We calculate the band gap and ionisation energy of 13 sheets that contain selenium with PBEsol+D3, using GPAW, and collect the results in the table below. A separate PBE+D3(BJ) relaxation fixed the crystal structures before this step.

| crystal | form | band gap (eV) | ionisation energy (eV) |
|---|---|---|---|
| Sb2Te2Se | 3 layers | 0.26 | 4.56 |
| GeSn2Se6 | 2 layers | 0.33 | 5.66 |
| BiSbTe2Se | turned 180°, Te over Sb | 0.50 | 4.79 |
| BiSbTeSe2 | turned 180°, Se over Te | 0.57 | 5.35 |
| InBiSe3 | single layer | 0.58 | 5.72 |
| GaInSe2 | 4 layers | 0.61 | 5.46 |
| SnSeS | 3 layers | 0.75 | 5.98 |
| Sb2Se3 | single layer | 0.79 | 5.04 |
| Bi2Se3 | single layer | 0.84 | 5.95 |
| In2SeS | 2 layers | 1.07 | 5.98 |
| Bi2TeSe2 | single layer | 1.09 | 5.92 |
| InSe | single layer | 1.69 | 5.47 |
| Ga3SeS2 | single layer | 2.16 | 6.06 |

The band gap ranges from 0.26 eV for Sb2Te2Se up to 2.16 eV for Ga3SeS2. You can see a tendency for the ionisation energy to be higher where the band gap is larger. InSe does not fit this tendency: its band gap is larger than that of SnSeS (1.69 eV against 0.75 eV), yet its ionisation energy is lower, 5.47 eV against 5.98 eV. The 3 crystals that contain sulfur have a mean band gap of 1.33 eV. The others average 0.73 eV.